### The lattice thermal conductivity at 300 K and volume per atom of crystals of space group P6_3/mmc

The table lists the lattice thermal conductivity at 300 K and volume per atom of 7 crystals of space group P6_3/mmc. The values were calculated with PET-MAD-S 1.6 in UPET 0.3.1. The mean atomic mass comes from the formula alone, not from the calculations.

| crystal | lattice thermal conductivity at 300 K (W/(m K)) | mean atomic mass (u) | volume per atom (Å³) |
|---|---|---|---|
| Si | 130.5 | 28 | 20.194 |
| ScN | 70.4 | 29 | 13.316 |
| NaNbO2 | 28.9 | 37 | 10.948 |
| MgMoN2 | 49.5 | 37 | 9.622 |
| LiNbS2 | 15.6 | 41 | 15.868 |
| NaNbS2 | 14.1 | 45 | 17.863 |
| NaNbSe2 | 9.6 | 68 | 20.461 |

Of the crystals in the table, Si has the highest lattice thermal conductivity at 300 K, at 130.5 W/(m K). NaNbSe2 has the lowest, at 9.6 W/(m K). The lattice thermal conductivity at 300 K and the mean atomic mass tend to move in opposite directions. A higher lattice thermal conductivity at 300 K usually goes with a lower mean atomic mass. The lattice thermal conductivity at 300 K decreases steadily along the series NaNbO2 28.9 W/(m K), NaNbS2 14.1 W/(m K), NaNbSe2 9.6 W/(m K).